### Calculated change in volume per atom and distance to the site's neighbours of point defects in crystals that contain zinc

We collect here the change in volume per atom and distance to the site's neighbours of 8 point defects in crystals that contain zinc. Each value was computed with r2SCAN using the unnamed plane-wave code.

```json
[
  {"crystal": "Sr2ZnMoO6", "crystal structure": "I4/m", "defect": "W-doped, cell of 40 atoms", "change in volume (%)": 0.153, "mean distance to neighbours (Å)": 1.9170},
  {"crystal": "Zn3N2", "crystal structure": "Ia-3", "defect": "Al-doped, cell of 40 atoms", "change in volume (%)": 0.259, "mean distance to neighbours (Å)": 1.9220},
  {"crystal": "ZnAl2O4", "crystal structure": "spinel", "defect": "Ni-doped, cell of 56 atoms", "change in volume (%)": 0.232, "mean distance to neighbours (Å)": 1.9635},
  {"crystal": "MgZn5O6", "crystal structure": "P3m1", "defect": "F-doped, cell of 36 atoms", "change in volume (%)": 1.743, "mean distance to neighbours (Å)": 2.1702},
  {"crystal": "ZnO", "crystal structure": "wurtzite", "defect": "Cl-doped, cell of 36 atoms", "change in volume (%)": 3.901, "mean distance to neighbours (Å)": 2.4006},
  {"crystal": "ZnCdSn2As4", "crystal structure": "I-4", "defect": "Al-doped, cell of 40 atoms", "change in volume (%)": 0.904, "mean distance to neighbours (Å)": 2.4894},
  {"crystal": "ZnGeSb2", "crystal structure": "I-42d", "defect": "Cd-doped, cell of 32 atoms", "change in volume (%)": 1.348, "mean distance to neighbours (Å)": 2.7629},
  {"crystal": "Zn2Al7", "crystal structure": "P-31m", "defect": "Cd-doped, cell of 27 atoms", "change in volume (%)": 1.908, "mean distance to neighbours (Å)": 2.8712}
]
```

At 3.901 %, the change in volume per atom of Cl-doped ZnO is the largest in the set. At 0.153 %, that of W-doped Sr2ZnMoO6 is the smallest. In most cases, a larger change in volume per atom goes with a larger distance to the site's neighbours. A counterexample is found in F-doped MgZn5O6 and Al-doped ZnCdSn2As4. With 1.743 % against 0.904 %, F-doped MgZn5O6 has the larger change in volume per atom. With 2.1702 Å against 2.4894 Å, its distance to the site's neighbours is still smaller than that of Al-doped ZnCdSn2As4.